For 11 crystals of space group Cmm2, the density and formation energy were calculated in VASP at the PBEsol level and are listed in the table. Unlike the other columns, the mean atomic mass needs no calculation and follows from the formula.

```
crystal,density (g/cm³),formation energy (eV/atom),mean atomic mass (u)
Zr2Ta5NbSi4,10.85,-0.649,107.70
NbVIr2O8,8.52,-1.788,54.69
Tl8Te3SeS4,8.23,-0.183,139.07
NaYAg5Ir5,12.20,0.184,134.36
Hf2WMoSi8,8.20,-0.456,71.79
SiGePb2O8,7.97,-1.497,53.59
Li4Mg2SiSn,2.68,-0.318,27.90
NaYCu5Ir5,12.43,0.019,115.89
NaYAu5Ir5,15.53,0.041,171.49
Al2In2Sb3As,4.99,-0.121,90.48
Pd5Pt3,15.80,-0.021,139.67
```

Sorting by density roughly sorts by mean atomic mass too: a higher density mostly goes with a higher mean atomic mass. Zr2Ta5NbSi4 goes against this tendency. Its density is higher than that of Tl8Te3SeS4 (10.85 g/cm³ against 8.23 g/cm³), yet its mean atomic mass is lower (107.70 u against 139.07 u).

Density equals mean atomic mass divided by volume per atom. The atoms of Tl8Te3SeS4 are heavier than those of Zr2Ta5NbSi4, but they also occupy more space, 28.1 Å³ against 16.5 Å³, which makes Tl8Te3SeS4 the less dense of the two. Across the table the density ranges from 2.68 g/cm³ for Li4Mg2SiSn to 15.80 g/cm³ for Pd5Pt3.